## Sheets that contain selenium compared by band gap, ionisation energy and electron affinity

Using GPAW with LDA, we computed the band gap, ionisation energy and electron affinity of 11 sheets that contain selenium. The table summarizes the results. The structures had been relaxed beforehand with r2SCAN+D3(BJ).

| crystal | form | band gap (eV) | ionisation energy (eV) | electron affinity (eV) |
|---|---|---|---|---|
| WTeSe | 4 layers | 0.681 | 4.39 | 3.71 |
| AlSe | 3 layers | 1.241 | 5.10 | 3.86 |
| In4Se3S | 2 layers | 1.035 | 5.71 | 4.68 |
| Sb2TeSe2 | parallel, Se over Se | 0.583 | 5.33 | 4.75 |
| Bi2TeSe2 | parallel, Se over Se | 0.817 | 5.92 | 5.11 |
| HfSe2 | 2 layers | 0.395 | 5.73 | 5.33 |
| ZrSeS | single layer | 0.678 | 6.06 | 5.39 |
| Zr2HfSe6 | 2 layers | 0.396 | 5.80 | 5.40 |
| Sn3Se4S2 | 2 layers | 0.701 | 6.26 | 5.56 |
| HfSn2Se5S | 2 layers | 0.277 | 6.05 | 5.77 |
| ZrSn3Se8 | 2 layers | 0.179 | 6.14 | 5.96 |

In this set, the band gap is largest for AlSe (1.241 eV) and smallest for ZrSn3Se8 (0.179 eV). As the band gap rises, the electron affinity mostly drops, though not in every case.

Despite a band gap of 0.701 eV, larger than the 0.583 eV of Sb2TeSe2, Sn3Se4S2 has an electron affinity of 5.56 eV, which is larger than the 4.75 eV of Sb2TeSe2. Averaged over the 3 entries that contain hafnium, the band gap is 0.356 eV. For the rest it is 0.739 eV.